### Computed elastic constant C11 and longitudinal speed of sound for crystals of three elements

Using SevenNet-0 in SevenNet 0.13.0, elastic constant C11 and longitudinal speed of sound were calculated for 16 crystals of three elements, and the table gives the results.

```
crystal	structure	C11 (GPa)	longitudinal speed of sound (km/s)
Mg3Te2Se	I-4m2	61.79	4.01
Pb3Se2S	P-3m1	70.07	3.03
LiErAg2	P4/mmm	78.93	3.16
CoRuSn8	I-4c2	90.07	3.23
AlInAu	half-Heusler	90.62	3.21
In2Pd3Ge	R-3m	144.46	3.83
CoNiPd2	P-6m2	213.37	4.67
TaNiSi	half-Heusler	232.37	4.47
Nb6GaPb	Pm-3	253.12	5.00
VGaO3	R-3	269.25	6.87
Ga4InN5	R3m	278.24	6.54
MoTeO6	P4mm	294.02	7.55
BSbO4	I4_1/amd	370.44	7.77
TiWC	P3m1	376.21	5.80
B2PN	R3m	378.76	10.56
TiWC2	P4/mmm	420.08	6.73
```

Of the crystals in the table, TiWC2 has the highest elastic constant C11, 420.08 GPa, and Mg3Te2Se the lowest elastic constant C11, 61.79 GPa. As a rule, a higher elastic constant C11 goes with a higher longitudinal speed of sound in this table. AlInAu runs against this: its elastic constant C11 is higher than that of Mg3Te2Se (90.62 GPa against 61.79 GPa), yet its longitudinal speed of sound, 3.21 km/s, is lower than the 4.01 km/s of Mg3Te2Se. The elastic constant C11 hardly separates TiWC (376.21 GPa) from B2PN (378.76 GPa). Their longitudinal speed of sound, however, does: 5.80 km/s for TiWC and 10.56 km/s for B2PN.